Calculated values of density and minimum direct gap across crystals of space group C2/m that contain sulfur

For 10 crystals of space group C2/m that contain sulfur, we calculated the density and minimum direct gap with r2SCAN, using VASP 6.6.1, and the results are collected in the table below. The column for mean atomic mass is derived from each formula and does not depend on the calculations.

```
crystal	mean atomic mass (u)	density (g/cm³)	minimum direct gap (eV)
ZrHfTi2S8	52	4.0	0.15
Zr2HfTiS8	55	4.1	0.41
ZnCd5S6	68	5.7	1.03
Cd4SeS3	78	6.2	0.41
LaLuS3	82	5.5	2.52
Ge4Te2SeS	82	5.8	0.30
Ge6Te3Se2S	84	5.8	0.30
NaAu3S2	113	8.0	1.51
Pb10SeS9	122	7.5	0.69
Pb4TeSeS2	137	7.8	0.81
```

Among these crystals, NaAu3S2 has the highest density at 8.0 g/cm³, while ZrHfTi2S8 has the lowest at 4.0 g/cm³. In general, the density is higher where the mean atomic mass is higher, although the trend is not strict.

The trend does not hold for LaLuS3 and Cd4SeS3. Although the mean atomic mass of LaLuS3, 82 u, is higher than that of Cd4SeS3, 78 u, its density is lower, at 5.5 g/cm³ against 6.2 g/cm³. The lower density of LaLuS3 compared with Cd4SeS3, despite its heavier atoms, follows from its volume per atom of 24.73 Å³, which exceeds the 21.06 Å³ of Cd4SeS3.